Each of the 15 crystals of space group Cm in the table was calculated with MACE-MPA-0 in MACE 0.3.16, and the columns give the Debye temperature and volume per atom that came out.

| crystal | elastic Debye temperature (K) | volume per atom (Å³) |
|---|---|---|
| ZnHg2Se2S | 172.23 | 27.03 |
| MnZnSeS | 239.68 | 22.88 |
| CaMg5Se6 | 241.18 | 28.37 |
| MgZn2CdO4 | 344.95 | 13.40 |
| Y2HfSiO7 | 365.32 | 14.92 |
| MnZn5O6 | 376.26 | 12.70 |
| Sc2AlGa3P3N3 | 394.04 | 16.17 |
| TaVN | 407.64 | 12.16 |
| Ni5Pd3B4 | 409.07 | 10.66 |
| Ta3VN5 | 444.83 | 10.92 |
| Al5NiCu4 | 485.23 | 13.76 |
| HfCrCN | 519.79 | 10.00 |
| NbAl2SbO8 | 581.88 | 12.23 |
| ScAlGa4N6 | 595.15 | 11.93 |
| Nb4CN3 | 620.71 | 11.09 |

Among these crystals, HfCrCN has the smallest volume per atom, 10.00 Å³, while CaMg5Se6 has the largest volume per atom, 28.37 Å³. A smaller volume per atom is usually found in the crystals with a higher Debye temperature, although not in every case. Compare NbAl2SbO8 with Ni5Pd3B4. Although NbAl2SbO8 has a higher Debye temperature (581.88 K versus 409.07 K), its volume per atom is larger (12.23 Å³ versus 10.66 Å³). If we split the table into the 3 crystals that contain selenium and the rest, the mean volume per atom comes out at 26.09 Å³ and 12.50 Å³ respectively.